Calculations with PBEsol in VASP 6.6.1 were carried out for 11 oxygen-doped crystals. The table gives the resulting density of states near the Fermi level and substitution energy.

| crystal | crystal structure | defect | DOS within 0.4 eV of the Fermi level (states/eV per atom) | substitution energy (eV) |
|---|---|---|---|---|
| In3As2N | P3m1 | O-doped, cell of 24 atoms | 0.135 | -2.98 |
| Na2BrN | P-6m2 | O-doped, cell of 32 atoms | 0.323 | -1.76 |
| TaNbCN | P3m1 | O-doped, cell of 32 atoms | 0.385 | -1.28 |
| TiMoN | P3m1 | O-doped, cell of 27 atoms | 0.460 | -0.49 |
| Na2Mn2AsP | P4mm | O-doped, cell of 24 atoms | 0.569 | -0.50 |
| Nb2PC | P6_3/mmc | O-doped, cell of 32 atoms | 0.409 | -1.18 |
| TaFeB | P-62m | O-doped, cell of 27 atoms | 0.493 | 0.42 |
| In2FeS4 | spinel | O-doped, cell of 28 atoms | 0.386 | -1.05 |
| Ta2C | CdI2 type | O-doped, cell of 27 atoms | 0.326 | -1.46 |
| TaWN2 | P-6m2 | O-doped, cell of 36 atoms | 0.386 | -0.07 |
| Ga2PN | R3m | O-doped, cell of 28 atoms | 0.106 | -1.82 |

Crystals with a higher substitution energy tend to have a higher density of states near the Fermi level as well. Comparing O-doped TaWN2 with O-doped Na2Mn2AsP gives a counterexample. The substitution energy is higher for O-doped TaWN2 (-0.07 eV against -0.50 eV), while the density of states near the Fermi level is lower (0.386 states/eV per atom against 0.569 states/eV per atom). For the defect energies, the defects are neutral and atoms are exchanged with the pure elements.